### Table of density of states near the Fermi level and formation energy: crystals of two elements

Below are the density of states near the Fermi level and formation energy of 15 crystals of two elements, as calculated using r2SCAN in VASP. Mean atomic mass is included for reference. It is set by the formula and is not a calculated quantity.

```json
[
  {"crystal": "Ti3Al5 (Pmmm)", "DOS within 0.2 eV of the Fermi level (states/eV per atom)": 0.53, "mean atomic mass (u)": 34.81, "formation energy (eV/atom)": -0.46},
  {"crystal": "Fe2S3 (R-3c)", "DOS within 0.2 eV of the Fermi level (states/eV per atom)": 0.54, "mean atomic mass (u)": 41.57, "formation energy (eV/atom)": -0.37},
  {"crystal": "Si2Sn (P6/mmm)", "DOS within 0.2 eV of the Fermi level (states/eV per atom)": 0.51, "mean atomic mass (u)": 58.29, "formation energy (eV/atom)": 0.59},
  {"crystal": "Ru2N (R-3m)", "DOS within 0.2 eV of the Fermi level (states/eV per atom)": 1.04, "mean atomic mass (u)": 72.05, "formation energy (eV/atom)": 0.49},
  {"crystal": "TiMo8 (I4/mmm)", "DOS within 0.2 eV of the Fermi level (states/eV per atom)": 0.49, "mean atomic mass (u)": 90.61, "formation energy (eV/atom)": -0.08},
  {"crystal": "Zr2Sb (I4/mmm)", "DOS within 0.2 eV of the Fermi level (states/eV per atom)": 0.65, "mean atomic mass (u)": 101.40, "formation energy (eV/atom)": -0.75},
  {"crystal": "AlIr (Pnma)", "DOS within 0.2 eV of the Fermi level (states/eV per atom)": 0.43, "mean atomic mass (u)": 109.60, "formation energy (eV/atom)": -0.72},
  {"crystal": "NaPb (P4/mmm)", "DOS within 0.2 eV of the Fermi level (states/eV per atom)": 0.44, "mean atomic mass (u)": 115.09, "formation energy (eV/atom)": -0.23},
  {"crystal": "SiPb (I-4m2)", "DOS within 0.2 eV of the Fermi level (states/eV per atom)": 0.44, "mean atomic mass (u)": 117.64, "formation energy (eV/atom)": 0.60},
  {"crystal": "AlAu2 (P6_3/mmc)", "DOS within 0.2 eV of the Fermi level (states/eV per atom)": 0.22, "mean atomic mass (u)": 140.31, "formation energy (eV/atom)": -0.25},
  {"crystal": "Cr3Re7 (P3m1)", "DOS within 0.2 eV of the Fermi level (states/eV per atom)": 1.04, "mean atomic mass (u)": 145.95, "formation energy (eV/atom)": 0.27},
  {"crystal": "AgPt (R-3m)", "DOS within 0.2 eV of the Fermi level (states/eV per atom)": 0.39, "mean atomic mass (u)": 151.48, "formation energy (eV/atom)": -0.08},
  {"crystal": "YPb3 (Cu3Au type)", "DOS within 0.2 eV of the Fermi level (states/eV per atom)": 0.56, "mean atomic mass (u)": 177.63, "formation energy (eV/atom)": -0.39},
  {"crystal": "Hf2Ta3 (C2/m)", "DOS within 0.2 eV of the Fermi level (states/eV per atom)": 1.11, "mean atomic mass (u)": 179.97, "formation energy (eV/atom)": 0.11},
  {"crystal": "Pb7C (Amm2)", "DOS within 0.2 eV of the Fermi level (states/eV per atom)": 0.38, "mean atomic mass (u)": 182.80, "formation energy (eV/atom)": 0.48}
]
```

The density of states near the Fermi level and the mean atomic mass do not appear to be related in any consistent way here.